Crystals of space group Amm2 and their calculated mean nearest-neighbour distance, density and formation energy

The table below collects the mean nearest-neighbour distance, density and formation energy of 6 crystals of space group Amm2, all of which were calculated at the PBE level with CP2K.

| crystal | mean nearest-neighbour distance (Å) | density (g/cm³) | formation energy (eV/atom) |
|---|---|---|---|
| AlIn3Sb4 | 2.795 | 5.1 | −0.14 |
| Y2GaSn2Bi | 3.054 | 7.1 | −0.49 |
| Ga2B2SbN3 | 1.676 | 2.9 | 0.00 |
| Al2B2SbN3 | 1.676 | 3.4 | −0.20 |
| NaLaSn2O6 | 2.171 | 5.9 | −1.89 |
| In2B2SbN3 | 1.762 | 4.0 | 0.25 |

On the whole, the density and the mean nearest-neighbour distance rise together: where the density is higher, the mean nearest-neighbour distance is usually larger too. One departure from the trend concerns NaLaSn2O6 and AlIn3Sb4. Although the density of NaLaSn2O6 is higher, at 5.9 g/cm³ compared with 5.1 g/cm³, its mean nearest-neighbour distance is smaller, 2.171 Å against 2.795 Å. Ga2B2SbN3 has the lowest density in the table, 2.9 g/cm³, whereas that of Y2GaSn2Bi, 7.1 g/cm³, is the highest. Averaged over the 3 crystals that contain boron, the density is 3.4 g/cm³, while the other crystals average 6.0 g/cm³.